### A table of maximum zone-centre phonon frequency without LO shift, bulk modulus and density for crystals that contain titanium

The table below lists the maximum zone-centre phonon frequency without LO shift, bulk modulus and density of 17 crystals that contain titanium, calculated with PET-OMat-S in UPET 0.3.1. Mean atomic masses were taken from the formulas, not from the calculations.

| crystal | max. phonon at Γ, no LO shift (cm⁻¹) | bulk modulus (GPa) | mean atomic mass (u) | density (g/cm³) |
|---|---|---|---|---|
| TiGe3 (Pm-3n) | 245.6 | 89.4 | 66.4 | 6.434 |
| HfTiNb2O8 (Pmmm) | 744.6 | 211.2 | 45.0 | 6.194 |
| TiZn (CsCl type) | 225.1 | 111.4 | 56.6 | 6.039 |
| Ti4TaN5 (P-6m2) | 615.7 | 268.3 | 44.2 | 7.282 |
| TiTaV2Si4 (Pmm2) | 425.0 | 158.9 | 55.4 | 6.379 |
| TiAl2Co (Pmn2_1) | 393.9 | 127.0 | 40.2 | 4.744 |
| TiCoNi2Si2 (Pmc2_1) | 453.6 | 170.6 | 46.7 | 6.328 |
| TiCrC2 (R-3m) | 689.8 | 230.4 | 31.0 | 5.533 |
| Hf3Ti2N5 (Immm) | 551.3 | 252.9 | 70.1 | 10.655 |
| TiV2MoN4 (P3m1) | 652.0 | 315.4 | 37.7 | 6.754 |
| TiMnRh2 (Heusler) | 220.6 | 169.0 | 77.2 | 8.846 |
| Ti2VC2N (I4mm) | 656.4 | 265.2 | 30.8 | 5.315 |
| TiTaAl3Co3 (P-4m2) | 389.7 | 148.4 | 60.8 | 7.371 |
| HfTi2C2N (I4mm) | 673.9 | 243.3 | 52.0 | 7.949 |
| Ti3NbCo8 (P-4m2) | 361.0 | 183.8 | 59.0 | 7.943 |
| Sc5TiN6 (P-3m1) | 626.8 | 202.3 | 29.7 | 4.426 |
| Ti2AlPt2P (R3m) | 319.5 | 137.5 | 90.6 | 8.613 |

As a rule, the higher the maximum zone-centre phonon frequency without LO shift, the higher the bulk modulus, though not without exceptions. One pair that goes against it is HfTiNb2O8 (maximum zone-centre phonon frequency without LO shift 744.6 cm⁻¹, bulk modulus 211.2 GPa) and Ti4TaN5 (maximum zone-centre phonon frequency without LO shift 615.7 cm⁻¹, bulk modulus 268.3 GPa). HfTiNb2O8 has the higher maximum zone-centre phonon frequency without LO shift, yet its bulk modulus is lower. Take the 6 crystals that contain nitrogen. Their mean bulk modulus is 257.9 GPa, against 158.0 GPa for the others.